### Point defects in crystals that contain nitrogen: calculated outward shift of the neighbours and defect formation energy

Using PBEsol as implemented in VASP 6.6.1, we computed the outward shift of the neighbours and defect formation energy of 14 point defects in crystals that contain nitrogen. The table below summarizes these values.

```
crystal    crystal structure                                                                                defect  mean outward shift of neighbours (Å)  defect formation energy (eV)
ScInN2                  Pmm2                                     Sc-on-In antisite (site 1 of 3), cell of 24 atoms                                -0.056                          -4.6
W2MoN3                  Amm2                                             W vacancy (site 2 of 2), cell of 29 atoms                                 0.058                          -2.1
Zr2Hf2N3                 R3m                                     Zr-on-Hf antisite (site 1 of 2), cell of 28 atoms                                 0.018                           0.1
ZrHfTiN3                P3m1                                                   Zr-on-Hf antisite, cell of 24 atoms                                 0.031                           0.1
MgGeN2                  P3m1                                                   Ge-on-Mg antisite, cell of 36 atoms                                -0.136                           2.0
TaMoCN                  P3m1                                      C-on-N antisite (next to 6 Ta), cell of 32 atoms                                -0.002                           2.1
TaNb3N4                 Pmm2                                            Nb vacancy (site 2 of 3), cell of 31 atoms                                 0.069                           2.1
Ti4C3N                 Pm-3m                                                     C-on-N antisite, cell of 32 atoms                                 0.001                           2.2
TaNbCN                P6_3mc                Nb vacancy, −0.8% biaxial strain in the (0001) plane, cell of 31 atoms                                 0.018                           2.8
Zr3HfNbN5                 Cm                                            Zr vacancy (site 3 of 3), cell of 29 atoms                                 0.068                           3.1
ScAlN2                  C2/m                                   N vacancy (next to 4 Al and 2 Sc), cell of 31 atoms                                 0.062                           3.6
GaInN2                  P3m1  Ga vacancy (site 1 of 2), +1.5% biaxial strain in the (0001) plane, cell of 31 atoms                                 0.269                           7.0
AlGa2N3                I-4m2                                                          Ga vacancy, cell of 29 atoms                                 0.177                           7.6
YAl2InN4                P3m1                   Y vacancy, +3% biaxial strain in the (0001) plane, cell of 31 atoms                                 0.265                           9.3
```

In general, the defect formation energy is higher where the outward shift of the neighbours is larger, although the trend is not strict. An exception is the W vacancy in W2MoN3: its outward shift of the neighbours is larger than that of the C-on-N antisite in TaMoCN (0.058 Å against -0.002 Å), yet its defect formation energy is lower (-2.1 eV against 2.1 eV). The Zr-on-Hf antisite in ZrHfTiN3 and the C-on-N antisite in Ti4C3N likewise do not follow the pattern: with an outward shift of the neighbours of 0.031 Å, the Zr-on-Hf antisite in ZrHfTiN3 lies above the C-on-N antisite in Ti4C3N at 0.001 Å, but the defect formation energy of the Zr-on-Hf antisite in ZrHfTiN3, 0.1 eV, is lower than the 2.2 eV found for the C-on-N antisite in Ti4C3N. Averaged over the 3 crystals that contain aluminium, the defect formation energy is 6.8 eV, compared with 1.3 eV for the remaining ones. Among these crystals, the Y vacancy in YAl2InN4 has the highest defect formation energy at 9.3 eV, while the Sc-on-In antisite in ScInN2 has the lowest at -4.6 eV. The defects are neutral, and their energies refer to atoms exchanged with the pure elements.